We computed the lattice parameter a, Young's modulus and Poisson's ratio of 10 crystals of space group P-31m that contain oxygen at the SevenNet-0 level in SevenNet 0.13.0, and the table gathers the values.

| crystal | a (Å) | Young's modulus (GPa) | Poisson's ratio |
|---|---|---|---|
| Cu5Pb2O6 | 5.8636 | 30.56 | 0.447 |
| PbSb2O6 | 5.3805 | 104.92 | 0.300 |
| PbAs2O6 | 4.9713 | 126.02 | 0.298 |
| NiSb2O6 | 5.2154 | 148.19 | 0.300 |
| ThSn2O6 | 5.4215 | 152.30 | 0.330 |
| ThZr2O6 | 5.5270 | 154.29 | 0.334 |
| ThHf2O6 | 5.4504 | 168.16 | 0.330 |
| NiAs2O6 | 4.8414 | 169.14 | 0.296 |
| NiP2O6 | 4.5012 | 219.83 | 0.291 |
| ZrGe2O6 | 4.9328 | 257.80 | 0.286 |

Crystals with a larger lattice parameter a tend to have a higher Poisson's ratio as well, though not necessarily without exceptions. One exception is given by ZrGe2O6 and NiAs2O6: the lattice parameter a is larger for ZrGe2O6 (4.9328 Å) than for NiAs2O6 (4.8414 Å), while the Poisson's ratio is lower for ZrGe2O6 (0.286) than for NiAs2O6 (0.296). The mean lattice parameter a is 4.8527 Å among the 3 entries that contain nickel and 5.3639 Å among those that do not.